The following table contains calculated values of the elastic constant C12, shear modulus, volume per atom and elastic constant C33 for 12 crystals of space group R-3m that contain silicon. The calculations were carried out in MACE 0.3.16 with MACE-MPA-0.

| crystal | C12 (GPa) | shear modulus (GPa) | volume per atom (Å³) | C33 (GPa) |
|---|---|---|---|---|
| HfSi5N8 | 135.4 | 203.3 | 9.300 | 549 |
| SiGe5N8 | 94.6 | 160.3 | 9.895 | 486 |
| Hf3Si3N8 | 149.1 | 139.3 | 10.952 | 508 |
| InFe2Co4Si | 137.0 | 80.2 | 12.193 | 281 |
| Fe2Co4SiPb | 130.7 | 64.4 | 12.714 | 209 |
| CoPtSi4 | 121.8 | 43.0 | 14.617 | 247 |
| TiRuSi4 | 87.4 | 39.3 | 15.338 | 231 |
| CoPdPt2Si8 | 122.5 | 22.5 | 15.522 | 224 |
| ZrNiSi4 | 67.7 | 61.8 | 15.830 | 247 |
| Nb2NiRuSi2 | 103.8 | 41.1 | 15.967 | 204 |
| Hf5Si4N | 106.6 | 48.0 | 17.257 | 203 |
| Si3Sn | 60.3 | 30.6 | 23.828 | 113 |

As a rule, the crystals with the higher elastic constant C33 are those with the smaller volume per atom. This does not hold for ZrNiSi4 and Fe2Co4SiPb. The elastic constant C33 of ZrNiSi4 is higher (247 GPa against 209 GPa), but its volume per atom is larger (15.830 Å³ against 12.714 Å³). The 4 crystals that contain nitrogen have a mean volume per atom of 11.851 Å³, the others one of 15.751 Å³. The smallest volume per atom is obtained for HfSi5N8, with 9.300 Å³, and the largest for Si3Sn, with 23.828 Å³.